# Crystals that contain indium compared by effective electron mass and band gap

Take 13 crystals that contain indium. Their effective electron mass and band gap, as listed below, were obtained from PBE calculations in CP2K. The structures were relaxed beforehand. That was done with LDA. The mean atomic mass is given by the composition. The calculations do not produce it.

```
crystal       structure  mean atomic mass (u)  electron mass (mₑ)  band gap (eV)
Al3GaInN5           R3m                  33.6                0.36            2.6
Al2Ga3InN6           Cm                  38.5                0.21            2.0
AlGaInN3           P2_1                  42.3                0.20            1.9
Zn2AlGa2InO8         Pm                  38.6                0.24            1.6
InGaZnO4            R3m                  44.8                0.20            1.3
AlIn2AsP2          Imm2                  65.6                0.09            1.2
ScInCu2O4          C2/m                  43.9                0.51            1.1
Al2Ga2In3P7         R3m                  53.9                0.13            1.1
GaInS3               Cm                  56.1                0.17            1.0
YSc3In2N6          C2/m                  44.8                0.31            0.6
AlGa2InAs4           Cm                  72.6                0.05            0.6
GaInSe3              Cm                  84.3                0.18            0.4
V2MnInO8           C2/m                  33.3                6.90            0.4
```

Now compare the effective electron mass with the mean atomic mass. Crystals whose effective electron mass is larger mostly have a lower mean atomic mass. This is a tendency, not a strict rule. ScInCu2O4 and Al2Ga3InN6 break the pattern. The effective electron mass of ScInCu2O4 is larger: 0.51 mₑ against 0.21 mₑ. But its mean atomic mass is higher: 43.9 u against 38.5 u. Measured band gaps are usually larger than those calculated with PBE.